The numbers below are calculated, not measured: mean nearest-neighbour distance and surface energy for 8 films with (10-11) faces, obtained with MEAM in LAMMPS.

```
crystal       crystal structure    film  mean nearest-neighbour distance (Å)  surface energy (J/m²)
Zr(10-11)                   hcp   9.9 Å                                 3.10                  2.407
Ti(10-11)                   hcp  15.4 Å                                 2.86                  2.364
Rh(10-11)                   hcp   8.2 Å                                 2.68                  2.746
NiPd(10-11)                R-3m   9.3 Å                                 2.53                  1.493
CuPt(10-11)                R-3m   4.6 Å                                 2.52                  1.719
Cu(10-11)                   hcp   9.8 Å                                 2.51                  1.277
Ni4Pd(10-11)               R-3m   8.8 Å                                 2.47                  1.734
AlCo(10-11)                R-3m   4.7 Å                                 2.35                  1.332
```

On the whole, surface energy and mean nearest-neighbour distance rise together here. Where the surface energy is higher, the mean nearest-neighbour distance is usually larger as well. Ni4Pd(10-11) and NiPd(10-11) go against the trend. The surface energy is higher for Ni4Pd(10-11) (1.734 J/m² versus 1.493 J/m²), but the mean nearest-neighbour distance of Ni4Pd(10-11) (2.47 Å) is smaller than that of NiPd(10-11) (2.53 Å). In this set, Rh(10-11) has the highest surface energy, 2.746 J/m², and Cu(10-11) the lowest, 1.277 J/m².